The table below lists the elastic constant C12, elastic constant C33, Young's modulus and elastic constant C11 of 8 crystals of space group R3m, all calculated with PBE+D3(BJ) in the unnamed plane-wave code.

| crystal | C12 (GPa) | C33 (GPa) | Young's modulus (GPa) | C11 (GPa) |
|---|---|---|---|---|
| GaInSeS | 23.92 | 36.0 | 45.72 | 83 |
| ReTeS | 18.72 | 65.4 | 61.75 | 137 |
| MoTeS | 42.25 | 68.3 | 99.31 | 180 |
| GaInTe2 | 15.97 | 32.7 | 39.18 | 59 |
| GaInSe2 | 21.49 | 35.2 | 43.30 | 75 |
| Ga2In2Te3S | 22.01 | 37.2 | 40.41 | 63 |
| GaInS2 | 25.84 | 36.4 | 48.40 | 89 |
| GaSe | 23.71 | 35.0 | 48.26 | 94 |

The Young's modulus is highest for MoTeS, at 99.31 GPa, and lowest for GaInTe2, at 39.18 GPa. Crystals with a higher Young's modulus mostly have a higher elastic constant C11 as well, although this is a tendency rather than a strict rule. A counterexample is found in GaInS2 and GaSe: 48.40 GPa against 48.26 GPa in Young's modulus, so GaInS2 has the higher Young's modulus, but 89 GPa against 94 GPa in elastic constant C11, so its elastic constant C11 is lower. The 5 crystals that contain indium have a mean Young's modulus of 43.40 GPa, the others one of 69.77 GPa.